### Crystals of space group F-43m: density, mean nearest-neighbour distance and formation energy

Listed here are 14 crystals of space group F-43m together with their density, mean nearest-neighbour distance and formation energy, each value having been calculated at the PET-OMat-S level in UPET.

```
crystal     density (g/cm³)  mean nearest-neighbour distance (Å)  formation energy (eV/atom)
ScHfIr4                16.3                                 2.76                       −0.71
Li2AgSn                 5.6                                 2.85                       −0.39
AlCo4CuSe8              6.1                                 2.40                       −0.38
ZrGaIr4                15.4                                 2.75                       −0.29
ErPt4Re                17.8                                 2.80                       −0.22
BaAlCuH6                3.6                                 1.94                       −0.15
Mn2GaCo                 8.3                                 2.50                       −0.15
AlNiRu2                 9.0                                 2.58                       −0.08
BaGaCuH6                4.3                                 1.97                       −0.08
BaInCuH6                4.5                                 1.95                       −0.05
Mg2CuGe                 4.4                                 2.83                        0.05
InNiCuAg                9.3                                 2.71                        0.07
Zn2CdPb                 8.3                                 3.08                        0.20
ScTi4Ta                 6.2                                 2.84                        0.26
```

In these data the formation energy shows no consistent dependence on the density. A steady rise in the formation energy is seen down the group in the series BaAlCuH6 −0.15 eV/atom, BaGaCuH6 −0.08 eV/atom, BaInCuH6 −0.05 eV/atom.